Calculated elastic constant C44 and effective electron mass of crystals that contain phosphorus

Calculated values of the elastic constant C44 and effective electron mass are reported here for 10 crystals that contain phosphorus. All calculations were carried out in VASP 6.6.1 at the PBEsol level.

```
crystal      structure  C44 (GPa)  electron mass (mₑ)
Ga2InAs2P        I-4m2      47.31               0.029
Al3In2As2P3        R3m      31.96               0.354
AgPO3              R-3      18.17               0.391
RbBa2PCl2        P-6m2      10.70               0.350
BaMgAg2P2O8      P-3m1      28.94               0.422
Ga2In3P5         I-4m2      49.14               0.071
Al4AsP3          P-4m2      57.37               0.302
Mg3PCl3          Pm-3m      34.72               0.345
In5AsP4            I-4      41.70               0.030
Al5As3P2           R3m      36.79               0.320
```

A tendency is seen for the elastic constant C44 to fall as the effective electron mass rises: a larger effective electron mass mostly goes with a lower elastic constant C44. This tendency is not followed by BaMgAg2P2O8 and RbBa2PCl2. Although BaMgAg2P2O8 has the larger effective electron mass (0.422 mₑ, compared with 0.350 mₑ for RbBa2PCl2), its elastic constant C44 of 28.94 GPa is higher than the 10.70 GPa of RbBa2PCl2. A deviation of the same kind is observed for Al4AsP3 relative to Ga2InAs2P. The effective electron mass of Al4AsP3 is larger, at 0.302 mₑ against 0.029 mₑ, but a higher elastic constant C44 is obtained for it (57.37 GPa against 47.31 GPa). For RbBa2PCl2 and Mg3PCl3, the effective electron masses of 0.350 mₑ and 0.345 mₑ are close, whereas the elastic constants C44, 10.70 GPa and 34.72 GPa, are not. Of all entries, BaMgAg2P2O8 has the largest effective electron mass, at 0.422 mₑ, while Ga2InAs2P has the smallest, at 0.029 mₑ.